Calculated band gap and volume per atom for crystals that contain indium

For 11 crystals that contain indium, band gap and volume per atom were calculated with LDA in CP2K. The table sums up what came out.

\begin{tabular}{lrrr}
\hline
crystal & structure & band gap (eV) & volume per atom (Å³) \\
\hline
GaInSb2 & R-3m & 0.0 & 24.816 \\
CaIn2O4 & spinel & 2.0 & 14.021 \\
In2Se3 & R-3m & 0.0 & 24.030 \\
Al2GaInN4 & Pmm2 & 1.9 & 11.561 \\
Al3InAs4 & Pmm2 & 1.3 & 23.502 \\
AlGaIn2P4 & Pm & 0.9 & 22.309 \\
AlInB2N4 & P-4m2 & 2.0 & 8.787 \\
ScIn3O6 & Cm & 1.8 & 12.577 \\
InBP2 & P3m1 & 0.0 & 17.413 \\
InBiTeSe2 & R3m & 0.2 & 27.701 \\
MgIn & P4/mmm & 0.0 & 22.352 \\
\hline
\end{tabular}

Sorting by volume per atom mostly sorts by band gap in reverse: crystals with a larger volume per atom generally show a smaller band gap. Al3InAs4 goes against this: its volume per atom is larger than that of InBP2 (23.502 Å³ against 17.413 Å³), yet its band gap is larger (1.3 eV against 0.0 eV). InBiTeSe2 comes out on top for volume per atom with 27.701 Å³, while AlInB2N4 sits at the bottom with 8.787 Å³. The volume per atom hardly differs between AlGaIn2P4 (22.309 Å³) and MgIn (22.352 Å³), while the band gap clearly does (0.9 eV and 0.0 eV).

One thing to remember: with LDA, volumes are usually a bit smaller than measured, and densities a bit higher. One caveat: not all of these crystals are known to be makeable, and calculations of this kind do not settle that. Some are paper-only.